The table lists 9 point defects in crystals that contain scandium with their maximum gap near the Fermi level, maximum atomic spin moment and substitution energy, calculated with PBE in the unnamed plane-wave code.

```
crystal     crystal structure                      defect  max. gap near the Fermi level (eV)  max. spin moment of an atom (μB)  substitution energy (eV)
ScTaO4                   C2/c  Ti-doped, cell of 24 atoms                                3.12                               0.7                      2.45
ScB3O6                     C2  Pb-doped, cell of 40 atoms                                3.10                               0.1                      7.06
Sc3GaO6                   R-3  Cd-doped, cell of 40 atoms                                3.98                               0.1                      8.06
ScAl2In3N6               P31m  Hg-doped, cell of 36 atoms                                0.84                               0.2                      3.32
ScAlO3                    R32   N-doped, cell of 40 atoms                                3.03                               0.5                      5.59
ScInSiGeO7                 P1   N-doped, cell of 33 atoms                                1.75                               0.6                      4.75
Sc2Si2O7                 C2/m  Ti-doped, cell of 55 atoms                                3.33                               0.7                      2.37
LuScAl2O6               P-3m1  Cl-doped, cell of 30 atoms                                3.57                               0.2                      5.60
ScAlGa4N6                  Cm   C-doped, cell of 36 atoms                                1.33                               0.4                      4.09
```

Crystals with a larger maximum atomic spin moment mostly have a lower substitution energy. N-doped ScAlO3 and Hg-doped ScAl2In3N6 run against this. N-doped ScAlO3 has the larger maximum atomic spin moment (0.5 μB against 0.2 μB), but its substitution energy, 5.59 eV, is higher than the 3.32 eV of Hg-doped ScAl2In3N6. The highest substitution energy in the table is found for Cd-doped Sc3GaO6 (8.06 eV), the lowest for Ti-doped Sc2Si2O7 (2.37 eV). Only neutral defects were considered, and atoms were taken as exchanged with the pure elements.